Calculated band gaps of crystals that contain cadmium

The table holds band gaps for 6 crystals that contain cadmium. The values come from r2SCAN+D3(BJ) calculations run in the unnamed code. The geometries come from a prior relaxation with PBEsol. No calculation lies behind the mean atomic mass. The formula fixes it.

```json
[
  {"crystal": "Cd7HgTe2Se6", "structure": "Amm2", "mean atomic mass (u)": 107.28, "band gap (eV)": 0.685},
  {"crystal": "Li6CdBr8", "structure": "Fm-3m", "mean atomic mass (u)": 52.89, "band gap (eV)": 3.937},
  {"crystal": "MgZnCdO3", "structure": "Cm", "mean atomic mass (u)": 41.68, "band gap (eV)": 1.331},
  {"crystal": "Na3Li3CdBr8", "structure": "C2/m", "mean atomic mass (u)": 56.10, "band gap (eV)": 4.010},
  {"crystal": "CdSbS2Br", "structure": "C2/m", "mean atomic mass (u)": 75.64, "band gap (eV)": 1.957},
  {"crystal": "Na6CdBr8", "structure": "Fm-3m", "mean atomic mass (u)": 59.31, "band gap (eV)": 4.074}
]
```

Sorting by mean atomic mass gives no recognisable order in band gap. Of all entries, Na6CdBr8 has the largest band gap, at 4.074 eV, and Cd7HgTe2Se6 the smallest, at 0.685 eV.